# Calculated densities of states near the Fermi level of crystals that contain vanadium

The table lists the densities of states near the Fermi level of 14 crystals that contain vanadium, calculated with PBE in FLEUR. The mean atomic mass needed no calculation beyond the formula.

| crystal | structure | DOS within 0.2 eV of the Fermi level (states/eV per atom) | mean atomic mass (u) |
|---|---|---|---|
| V2B3 | Cmcm | 0.404 | 26.86 |
| VAl3N | Pm-3m | 0.791 | 29.18 |
| TiV2C3 | P-3m1 | 0.447 | 30.96 |
| V2CN | P4/mmm | 0.671 | 31.98 |
| NbVCN | R3m | 0.440 | 42.47 |
| VMoN2 | P6_3/mmc | 0.299 | 43.73 |
| V6AlP | Pm-3 | 1.365 | 45.45 |
| VCo3N | Pm-3m | 1.040 | 48.35 |
| V6AlAs | Pm-3 | 1.477 | 50.94 |
| NbVZn6 | P4/mmm | 0.444 | 67.02 |
| ScTaV4 | F-43m | 2.294 | 71.61 |
| Hf2VWSi4 | Pmmm | 0.711 | 88.01 |
| Ta4NbVC4 | C2/m | 0.374 | 91.57 |
| HfVMn | Imma | 0.668 | 94.79 |

For density of states near the Fermi level, the extremes were ScTaV4 at 2.294 states/eV per atom and VMoN2 at 0.299 states/eV per atom. We saw no clear link between the density of states near the Fermi level and the mean atomic mass of these crystals. Across the table, the 3 crystals that contain niobium had a mean density of states near the Fermi level of 0.419 states/eV per atom, and the others one of 0.924 states/eV per atom.